For 11 crystals of space group C2, the formation energy, shear modulus, density and bulk modulus have been calculated with MACE-MPA-0, using MACE. The results are collected in the table below.

```
crystal      formation energy (eV/atom)  shear modulus (GPa)  density (g/cm³)  bulk modulus (GPa)
Al2Ga3InP6                       -0.451                 41.3             3.58                83.5
Ti2Cr6CN3                        -0.516                 73.3             6.25               164.3
Al5BO                            -0.432                 27.4             2.18                61.8
TiSi2CO8                         -2.438                 33.0             2.64                26.7
Y3Ta2Al3O14                      -3.253                 41.7             4.98               109.4
NaYC2O6                          -2.285                 20.7             3.08                51.8
Si3Ge2O10                        -2.477                 10.2             1.95                15.8
CoNiCu                            0.087                 82.1             8.90               176.8
AlGa2As2P                        -0.431                 39.6             4.26                78.2
CdSi2PbO7                        -2.102                 48.4             5.62               118.5
Si3Ge5Sn2                         0.064                 28.8             4.67                61.4
```

In general, the higher the shear modulus, the higher the bulk modulus, with some exceptions. TiSi2CO8 and Al5BO form an exception: the higher shear modulus belongs to TiSi2CO8 (33.0 GPa, compared with 27.4 GPa), whereas its bulk modulus (26.7 GPa) is lower than that of Al5BO (61.8 GPa). A distinction can be drawn between the 6 crystals that contain oxygen, with a mean shear modulus of 30.2 GPa, and the rest, with 53.0 GPa.